What follows is a table of net spin moments per atom for 9 crystals that contain sodium, computed with r2SCAN in VASP. The structures were not relaxed with the same method. That step had been done with PBE+U beforehand. Unlike the other columns, the mean atomic mass is simply worked out from the formula and is not a computed result.

```
crystal       structure  mean atomic mass (u)  net moment per atom (μB)
Na2Ni5Ge4O14        P-1                    34                      0.08
Na2V2ZnO7       P-42_1m                    27                      0.00
NaTiNiO4           Imma                    28                      0.14
Na4Fe3BiO8         R-3m                    37                      0.31
Na4Co3O6             Cm                    28                      0.54
Na5CrF8            R-3m                    23                      0.21
Na2VMn2O7           P-1                    27                      0.58
NaLi3Fe4O8          P-1                    25                      0.00
K4NaCrO4           Pmmn                    30                      0.30
```

There is no clear pattern linking the net spin moment per atom to the mean atomic mass in these data.